### Band gaps across a set of crystals that contain lithium

For this exercise we calculated the band gaps of 10 crystals that contain lithium with PBE, using FLEUR, and collected the results in the table. Mind that the mean atomic mass was not calculated in the same sense as the other columns: it is fixed by the chemical formula.

```
crystal             mean atomic mass (u)  band gap (eV)
LiCuAg (Imma)                       59.5          0.000
LiGd2ZnIn2 (P-6m2)                 102.7          0.000
Li3In2 (R-3m)                       50.1          0.000
LiNbS3 (R3c)                        39.2          0.836
LiBeAs (P6_3/mmc)                   30.3          1.343
LiNbO3 (Cmcm)                       29.6          3.373
LiAlO2 (P6_3/mmc)                   16.5          3.917
Li2SnPb (P4/mmm)                    84.9          0.000
Li3Sb (P6_3/mmc)                    35.6          0.499
LiFeNiPt (Pmmm)                     79.1          0.000
```

Crystals with a larger band gap mostly have a lower mean atomic mass, although this is a tendency rather than a strict rule. Compare LiNbS3 with Li3Sb. Although LiNbS3 has the larger band gap of the two (0.836 eV against 0.499 eV), its mean atomic mass of 39.2 u is higher than the 35.6 u of Li3Sb.